# Crystals that contain arsenic and their calculated Poisson's ratio and volume per atom

The table below collects the Poisson's ratio and volume per atom of 11 crystals that contain arsenic, all of which were calculated at the MACE-MPA-0 level with MACE 0.3.16.

| crystal | Poisson's ratio | volume per atom (Å³) |
|---|---|---|
| In3SbAs2 (Cm) | 0.33 | 31.8 |
| GaIn2As3 (Cm) | 0.30 | 27.8 |
| Cd3As2 (Ia-3) | 0.37 | 27.1 |
| Mg2Ge2As3P (C2) | 0.34 | 24.7 |
| GaAl3As4 (P3m1) | 0.32 | 23.6 |
| Al8In2As5P5 (Cm) | 0.31 | 23.0 |
| GaInAsN (P3m1) | 0.34 | 19.5 |
| PdGeAs (half-Heusler) | 0.43 | 18.9 |
| WAs2 (I4/mmm) | 0.40 | 17.8 |
| Ta2Nb2AsP3 (Pm) | 0.27 | 16.0 |
| Li3ScMo2As2O14 (P-1) | 0.27 | 12.5 |

Within this table, the volume per atom and the Poisson's ratio show no clear relation to each other.